Electron affinity, ionisation energy and minimum direct gap for a set of films with (001) faces that contain oxygen

Listed here are 18 films with (001) faces that contain oxygen together with their electron affinity, ionisation energy and minimum direct gap. The calculations used HSE06 as implemented in VASP. The calculations start from structures already relaxed with PBEsol.

```
crystal          crystal structure                     film  electron affinity (eV)  ionisation energy (eV)  minimum direct gap (eV)
LaTaO4(001)                 P2_1/c                    7.6 Å                   1.132                   6.706                     5.60
La2O3(001)                   P-3m1                    6.0 Å                   1.340                   6.508                     5.29
ZrHfO4(001)                   P2_1                   10.5 Å                   1.421                   4.737                     3.32
Sc2SnO5(001)                     –   10 Å, O at the surface                   1.656                   6.452                     5.00
LiAlO2(001)               P4_12_12                    7.8 Å                   2.074                   7.478                     5.40
AlInSi2O7(001)                   –   9 Å, In at the surface                   2.450                   5.982                     3.53
Mg3Ge2O5(001)                    –  10 Å, Ge at the surface                   2.891                   5.598                     3.42
HfTiO4(001)                   C2/m                   12.9 Å                   2.960                   7.774                     4.96
CO2(001)                  P4_12_12                    5.6 Å                   2.969                  10.481                     7.61
SiGeN2O(001)                  P2_1                   19.2 Å                   3.150                   7.432                     4.53
TiO2(001)                 P4_2/mnm                    7.4 Å                   3.558                   6.650                     3.20
BiAsO4(001)                 I4_1/a                    8.7 Å                   4.150                   8.179                     4.16
Zn3W3Se4O8(001)                  –   7 Å, Se at the surface                   4.466                   5.171                     1.16
Ti3SO5(001)                      –   14 Å, S at the surface                   4.725                   7.868                     3.34
Zn3W3S4O8(001)                   –    7 Å, S at the surface                   4.740                   7.508                     2.79
ZnWO4(001)                       –    7 Å, O at the surface                   5.300                   8.748                     3.48
GeSnO4(001)                P-42_1m                   18.3 Å                   5.309                   7.070                     1.76
Ge2SnO6(001)                  C2/c                    8.0 Å                   5.670                   8.263                     2.63
```

Of all entries, Ge2SnO6(001) has the largest electron affinity (5.670 eV) and LaTaO4(001) the smallest (1.132 eV). Crystals with a larger electron affinity mostly have a smaller minimum direct gap. The trend does not hold for CO2(001) and ZrHfO4(001). Although the electron affinity of CO2(001) is larger (2.969 eV versus 1.421 eV), its minimum direct gap is larger (7.61 eV versus 3.32 eV). The mean electron affinity is 4.835 eV among the 3 crystals that contain zinc and 3.030 eV among the others. Similar electron affinities (2.960 eV for HfTiO4(001), 2.969 eV for CO2(001)) do not bring similar minimum direct gaps here: 4.96 eV against 7.61 eV.